Below are the density, volume per atom and formation energy of 17 crystals that contain lanthanum, all calculated in CP2K at the PBE level.

\begin{tabular}{lrrrr}
\hline
crystal & structure & density (g/cm³) & volume per atom (Å³) & formation energy (eV/atom) \\
\hline
LaY3Zr4O14 & R-3m & 5.500 & 13.6 & -3.48 \\
La2LuYO6 & Cm & 6.969 & 15.2 & -3.37 \\
La2ScAlO6 & P-6m2 & 5.051 & 14.7 & -3.22 \\
LaTiNO2 & I2\_12\_12\_1 & 6.162 & 12.5 & -2.69 \\
LaGaO3 & R-3c & 6.920 & 12.3 & -2.60 \\
LaYGa2O6 & R32 & 6.467 & 11.9 & -2.60 \\
La3GaBr3 & Pm-3m & 5.151 & 33.4 & -1.50 \\
La2GaBiBr3 & P4/mmm & 5.458 & 34.6 & -1.05 \\
LaPt2Si & R-3m & 11.154 & 20.7 & -0.97 \\
LaNi2As2 & I4/mmm & 7.596 & 17.8 & -0.81 \\
LaRu4P12 & Im-3 & 5.666 & 15.8 & -0.69 \\
LaAlSi & I4\_1md & 4.668 & 23.0 & -0.68 \\
LaGe2 & I4\_1/amd & 6.317 & 24.9 & -0.66 \\
LaSiGe & P6\_3/mmc & 5.652 & 23.5 & -0.57 \\
La3C2I & P-3m1 & 6.124 & 25.7 & -0.47 \\
La2Sc2Si3 & P-6m2 & 3.669 & 29.2 & -0.35 \\
LaMg2 & cubic Laves & 3.600 & 28.8 & -0.15 \\
\hline
\end{tabular}

The volume per atom mostly rises with the formation energy: a higher formation energy tends to come with a larger volume per atom. LaSiGe goes against this: its formation energy is higher than that of La2GaBiBr3 (-0.57 eV/atom against -1.05 eV/atom), yet its volume per atom is smaller (23.5 Å³ against 34.6 Å³). The 6 crystals that contain oxygen have a mean volume per atom of 13.4 Å³, the others one of 25.2 Å³.

With PBE, volumes usually come out slightly above measured ones, densities slightly below.